### Calculated defect formation energy and density of states near the Fermi level for point defects in crystals that contain palladium

The table lists the defect formation energy and density of states near the Fermi level of 12 point defects in crystals that contain palladium, calculated with PBE in GPAW.

| crystal | crystal structure | defect | defect formation energy (eV) | DOS within 0.4 eV of the Fermi level (states/eV per atom) |
|---|---|---|---|---|
| Ni3Pd2 | I4/mmm | Pd-on-Ni antisite (next to 4 Ni and 8 Pd), cell of 25 atoms | 0.13 | 1.5 |
| V2FePd | P4/mmm | Fe vacancy, cell of 31 atoms | 2.14 | 1.2 |
| SrPd2As2 | P4/nmm | Pd vacancy (4-fold site), cell of 29 atoms | 1.08 | 0.5 |
| Au2Pd | I4/mmm | Au vacancy, cell of 26 atoms | 0.94 | 0.5 |
| ZnPd2 | Pnma | Zn-on-Pd antisite (site 1 of 2), cell of 24 atoms | 1.51 | 0.4 |
| PdAs2 | Pa-3 | Pd interstitial, cell of 25 atoms | 2.90 | 0.4 |
| ZnAl4Pd | I222 | Pd-on-Zn antisite, −1.2% biaxial strain in the (100) plane, cell of 24 atoms | −1.52 | 0.4 |
| Li4In2CdPd | R3m | Cd-on-Li antisite (site 2 of 4), cell of 32 atoms | 0.25 | 0.3 |
| Li4Ga2PdPt | R3m | Ga-on-Pt antisite, cell of 32 atoms | 1.26 | 0.3 |
| PdPt3Si4 | Pm | Pd vacancy, cell of 31 atoms | 1.60 | 0.3 |
| Pd6Si2Ge | P-6 | Si-on-Pd antisite (11-fold site), cell of 27 atoms | 1.94 | 0.3 |
| PdPtGe | Pm | Pt vacancy (site 2 of 3), cell of 26 atoms | 0.45 | 0.3 |

Sorting by defect formation energy does not bring the density of states near the Fermi level into any recognisable order for this set. For the defect energies, atoms are taken from or given to the pure elements, and the defects carry no charge.